Calculations with rVV10 in VASP 6.6.1 gave the minimum optical phonon frequency, maximum zone-centre phonon frequency without LO shift and band gap of 6 crystals that contain selenium, which are collected in this table.

```json
[
  {"crystal": "ScSiSe3", "structure": "P-31m", "min. optical phonon at Γ (cm⁻¹)": 69.9, "max. phonon at Γ, no LO shift (cm⁻¹)": 542.1, "band gap (eV)": 1.113},
  {"crystal": "Hf3SeS5", "structure": "R3", "min. optical phonon at Γ (cm⁻¹)": 51.5, "max. phonon at Γ, no LO shift (cm⁻¹)": 312.3, "band gap (eV)": 0.901},
  {"crystal": "Zr3SeS5", "structure": "R3", "min. optical phonon at Γ (cm⁻¹)": 59.6, "max. phonon at Γ, no LO shift (cm⁻¹)": 305.2, "band gap (eV)": 0.709},
  {"crystal": "ZrSeS", "structure": "P3m1", "min. optical phonon at Γ (cm⁻¹)": 107.2, "max. phonon at Γ, no LO shift (cm⁻¹)": 296.2, "band gap (eV)": 0.584},
  {"crystal": "CrSe2", "structure": "P-3m1", "min. optical phonon at Γ (cm⁻¹)": 135.9, "max. phonon at Γ, no LO shift (cm⁻¹)": 247.0, "band gap (eV)": 0.000},
  {"crystal": "InSe", "structure": "P-6m2", "min. optical phonon at Γ (cm⁻¹)": 20.4, "max. phonon at Γ, no LO shift (cm⁻¹)": 210.9, "band gap (eV)": 0.000}
]
```

In most cases, a higher maximum zone-centre phonon frequency without LO shift went with a larger band gap.